## Crystals that contain nitrogen: minimum direct gap, mean nearest-neighbour distance and density

In this exercise we look at 6 crystals that contain nitrogen. For each one, the minimum direct gap, mean nearest-neighbour distance and density were calculated with PBE, using GPAW 26.7.0.

| crystal | minimum direct gap (eV) | mean nearest-neighbour distance (Å) | density (g/cm³) |
|---|---|---|---|
| AlIn3N4 (Pmm2) | 0.2 | 2.042 | 6.130 |
| GaInN2 (P-4m2) | 0.2 | 2.052 | 6.324 |
| Al3As2N (I-4m2) | 0.2 | 2.234 | 3.718 |
| Ca2ZnN2 (I4/mmm) | 1.0 | 2.068 | 3.531 |
| Al2B3N5 (Cm) | 3.0 | 1.563 | 2.900 |
| Si9Ge3N16 (P1) | 3.7 | 1.757 | 3.651 |

Now compare minimum direct gap with density. On the whole, the crystals with a larger minimum direct gap are the ones whose density is lower. Compare Si9Ge3N16 and Ca2ZnN2. Si9Ge3N16 has the larger minimum direct gap, 3.7 eV against 1.0 eV. But its density, 3.651 g/cm³, is higher than the 3.531 g/cm³ of Ca2ZnN2.